## Maximum zone-centre phonon frequency without LO shift and effective hole mass of crystals of three elements

This table lists 9 crystals of three elements with their maximum zone-centre phonon frequency without LO shift and effective hole mass. All values were calculated with GFN1-xTB in tblite 0.8.0.

```json
[
  {"crystal": "Si4Ge5Sn (I-4)", "max. phonon at Γ, no LO shift (cm⁻¹)": 341.1, "hole mass (mₑ)": 0.17},
  {"crystal": "B2AsP (P-4m2)", "max. phonon at Γ, no LO shift (cm⁻¹)": 742.9, "hole mass (mₑ)": 0.21},
  {"crystal": "InB3N4 (P-43m)", "max. phonon at Γ, no LO shift (cm⁻¹)": 891.7, "hole mass (mₑ)": 1.08},
  {"crystal": "WMoSe4 (P-6m2)", "max. phonon at Γ, no LO shift (cm⁻¹)": 304.8, "hole mass (mₑ)": 0.68},
  {"crystal": "HfSi5N8 (R-3m)", "max. phonon at Γ, no LO shift (cm⁻¹)": 758.8, "hole mass (mₑ)": 1.02},
  {"crystal": "Si3PbC4 (Amm2)", "max. phonon at Γ, no LO shift (cm⁻¹)": 811.5, "hole mass (mₑ)": 0.96},
  {"crystal": "B2PN (I-42d)", "max. phonon at Γ, no LO shift (cm⁻¹)": 896.5, "hole mass (mₑ)": 1.39},
  {"crystal": "Si7PbC8 (F-43m)", "max. phonon at Γ, no LO shift (cm⁻¹)": 739.5, "hole mass (mₑ)": 0.90},
  {"crystal": "Si4Ge5Sn (Cm)", "max. phonon at Γ, no LO shift (cm⁻¹)": 345.0, "hole mass (mₑ)": 0.16}
]
```

- On the whole, maximum zone-centre phonon frequency without LO shift follows effective hole mass: where the effective hole mass is larger, the maximum zone-centre phonon frequency without LO shift tends to be higher.
- One exception is WMoSe4: its effective hole mass is larger than that of Si4Ge5Sn (Cm) (0.68 mₑ against 0.16 mₑ), yet its maximum zone-centre phonon frequency without LO shift is lower, at 304.8 cm⁻¹ against 345.0 cm⁻¹.
- The highest maximum zone-centre phonon frequency without LO shift in the table belongs to B2PN, at 896.5 cm⁻¹, and the lowest to WMoSe4, at 304.8 cm⁻¹.